The table lists 11 crystals that contain tungsten together with their volume per atom, density of states near the Fermi level and formation energy, as calculated with r2SCAN in the unnamed code. The mean atomic mass in the table follows from the formula alone, so no calculation was needed for it.

```
crystal          mean atomic mass (u)  volume per atom (Å³)  DOS within 0.2 eV of the Fermi level (states/eV per atom)  formation energy (eV/atom)
W2P3 (P-6m2)                    92.12                 15.65                                                       0.23                       -0.41
NbW2Si6 (C222)                  69.90                 13.70                                                       0.23                       -0.34
Al2W5Mo (P-4m2)                133.64                 15.32                                                       0.40                       -0.11
V2W3N5 (P-6m2)                  72.34                  9.56                                                       0.43                       -0.70
TiWPC (R3m)                     68.67                 12.73                                                       0.51                       -0.58
TiAlWC (P-6m2)                  67.67                 13.35                                                       0.54                       -0.51
V3WSi2C2 (P3m1)                 52.11                 11.63                                                       0.55                       -0.45
Ag3W4 (Fmm2)                   151.28                 16.39                                                       0.55                        0.44
Hf2TaWN2 (P4mm)                124.96                 14.38                                                       0.80                       -0.53
Ti2CuW (P4/mmm)                 85.78                 15.17                                                       0.95                       -0.06
Hf2V2WMo (C2/m)                123.11                 17.03                                                       1.10                       -0.12
```

The volume per atom is largest for Hf2V2WMo and smallest for V2W3N5, with values of 17.03 Å³ and 9.56 Å³. Where the mean atomic mass is higher, the volume per atom is usually larger too. The trend does not hold for V2W3N5 compared with TiAlWC. With 72.34 u against 67.67 u, V2W3N5 has the higher mean atomic mass, but its volume per atom of 9.56 Å³ is smaller than that of TiAlWC, which is 13.35 Å³. The mean volume per atom is 12.57 Å³ among the 3 crystals that contain carbon and 14.65 Å³ among those that don't.